**Results for crystals of space group P2/c: lattice parameter b and minimum optical phonon frequency**

Listed below are the lattice parameter b and minimum optical phonon frequency of 9 crystals of space group P2/c, each computed at the PBE level with the unnamed plane-wave code.

| crystal | b (Å) | min. optical phonon at Γ (cm⁻¹) |
|---|---|---|
| ZrSiO4 | 5.380 | -103.24 |
| KSbSe2 | 6.630 | 25.71 |
| ZnSnO3 | 5.298 | 39.63 |
| LuTaO4 | 5.772 | 85.98 |
| GdTaO4 | 5.584 | 96.75 |
| TaInO4 | 5.876 | 100.81 |
| ZrHfO4 | 5.693 | 110.95 |
| ZrTiO4 | 5.532 | 114.09 |
| ZrGeO4 | 5.503 | 114.47 |

The lattice parameter b and the minimum optical phonon frequency did not show any consistent trend with respect to each other in this set. With 114.47 cm⁻¹, ZrGeO4 showed the highest minimum optical phonon frequency of all entries. At the other end, the minimum optical phonon frequency of ZrSiO4 was -103.24 cm⁻¹.

Any negative phonon frequency in the table corresponds to an imaginary mode. For the structures concerned, this meant that they were not stable in the form studied.